Results for point defects in crystals that contain calcium: maximum atomic spin moment and gap between filled and empty levels

Calculations with PBEsol in GPAW 26.7.0 gave the maximum atomic spin moment and gap between filled and empty levels of the 6 point defects in crystals that contain calcium listed here. All structures used here had been relaxed beforehand with PBE.

| crystal | crystal structure | defect | max. spin moment of an atom (μB) | gap between filled and empty levels (eV) |
|---|---|---|---|---|
| CaF2 | fluorite | F vacancy, cell of 23 atoms | 0.0 | 0.617 |
| Rb2CaSnCl6 | R3 | Ba-doped, cell of 30 atoms | 0.2 | 0.938 |
| Ca2WMoO8 | C2 | 12.5% N | 0.2 | 0.486 |
| Na2CaOF2 | P4/mmm | Ca vacancy, cell of 23 atoms | 0.3 | 0.000 |
| CaClF | Pmmn | 25% Se, +1.2% biaxial strain in the (100) plane | 0.3 | 0.000 |
| CaPtB2O6 | R-3 | 12.5% Si | 0.6 | 0.000 |

Crystals with a larger maximum atomic spin moment mostly had a smaller gap between filled and empty levels. One exception was Ba-doped Rb2CaSnCl6: its maximum atomic spin moment was larger than that of the F vacancy in CaF2 (0.2 μB against 0.0 μB), yet its gap between filled and empty levels was larger (0.938 eV against 0.617 eV). At 0.6 μB, CaPtB2O6 with 12.5% Si showed the largest maximum atomic spin moment of the table. The F vacancy in CaF2 showed the smallest maximum atomic spin moment, at 0.0 μB.